### Change in volume per atom and maximum gap near the Fermi level of point defects in crystals that contain selenium

The table lists the change in volume per atom and maximum gap near the Fermi level of 12 point defects in crystals that contain selenium, calculated with PBE+D3(BJ) in GPAW.

```
crystal,crystal structure,defect,change in volume (%),max. gap near the Fermi level (eV)
WMoTe2Se2,P3m1,"V-doped, cell of 24 atoms",-0.6,0.37
MoSeS,P3m1,"I-doped, cell of 36 atoms",1.0,0.42
WSe2,P6_3/mmc,"12.5% Ta, +0.8% biaxial strain in the (0001) plane",-0.7,0.73
Mo2Se3S,P3m1,"W-doped, cell of 24 atoms",0.1,0.67
GaIn3Se4,P3m1,"6.25% Sb, −2% biaxial strain in the (0001) plane",1.0,0.44
ReSeS,P-1,25% Cl,1.8,0.76
Se,P3_121,"Cl-doped, +3% biaxial strain in the (0001) plane, cell of 27 atoms",-0.5,0.37
Mo2TeSe2S,P3m1,"Sb-doped, cell of 24 atoms",-0.5,0.24
WMoSe4,P-3m1,"V-doped, cell of 36 atoms",-0.6,0.48
Ga2TeSe,P3m1,"Cd-doped, cell of 32 atoms",-0.4,0.20
GaSe,P-6m2,"As-doped, −0.75% biaxial strain in the (0001) plane, cell of 32 atoms",-2.0,0.69
ZnSe,wurtzite,"16.7% Cu, +2% biaxial strain in the (0001) plane",-0.7,1.08
```

No consistent trend connects the maximum gaps near the Fermi level to the changes in volume per atom in this set. Splitting the table by whether the crystals contain sulfur gives a mean change in volume per atom of 0.6 % for those 4 and −0.6 % for the others.